# Survey of arsenic-doped crystals with respect to density of states near the Fermi level, distance to the site's neighbours and change in volume per atom

For 15 arsenic-doped crystals, the density of states near the Fermi level, distance to the site's neighbours and change in volume per atom were calculated with r2SCAN using VASP. The results are collected in the following table.

| crystal | crystal structure | defect | DOS within 0.4 eV of the Fermi level (states/eV per atom) | mean distance to neighbours (Å) | change in volume (%) |
|---|---|---|---|---|---|
| CoPtO2 | R-3m | As-doped, cell of 28 atoms | 0.5 | 1.8885 | 2.591 |
| Si2GeSnC2 | I-4m2 | As-doped, cell of 30 atoms | 0.1 | 2.0001 | -1.862 |
| BeCo | CsCl type | As-doped, cell of 32 atoms | 0.8 | 2.2863 | 2.401 |
| LaRu2Si2 | I4/mmm | As-doped, cell of 25 atoms | 0.4 | 2.4327 | 0.399 |
| NiMoSi | half-Heusler | As-doped, cell of 24 atoms | 0.6 | 2.4460 | 0.675 |
| SrCuP | P6_3/mmc | As-doped, cell of 24 atoms | 0.1 | 2.4590 | 0.976 |
| Si4Ge3Sn | P3m1 | As-doped, cell of 32 atoms | 0.2 | 2.4862 | 0.152 |
| Sr2Cu6P5 | I4/mmm | As-doped, cell of 26 atoms | 0.2 | 2.5060 | 1.338 |
| Ge | diamond | As-doped, cell of 32 atoms | 0.2 | 2.5128 | 0.979 |
| Si7Ge | R-3m | As-doped, cell of 32 atoms | 0.4 | 2.5417 | 0.637 |
| HfTi3Si8 | Amm2 | As-doped, cell of 36 atoms | 0.3 | 2.5455 | 0.700 |
| RuSi | CsCl type | As-doped, cell of 32 atoms | 0.2 | 2.5582 | 0.911 |
| CdO | rock salt | As-doped, cell of 32 atoms | 0.2 | 2.5703 | 4.387 |
| HfSi2 | Cmcm | As-doped, cell of 30 atoms | 0.3 | 2.7231 | 0.720 |
| Nb3Sn | Pm-3n | As-doped, cell of 32 atoms | 1.0 | 2.8766 | -1.201 |

Sorting the crystals by density of states near the Fermi level does not bring out any consistent trend in the change in volume per atom. The 3 crystals that contain tin have a mean change in volume per atom of -0.970 %, compared with 1.393 % for the remaining ones.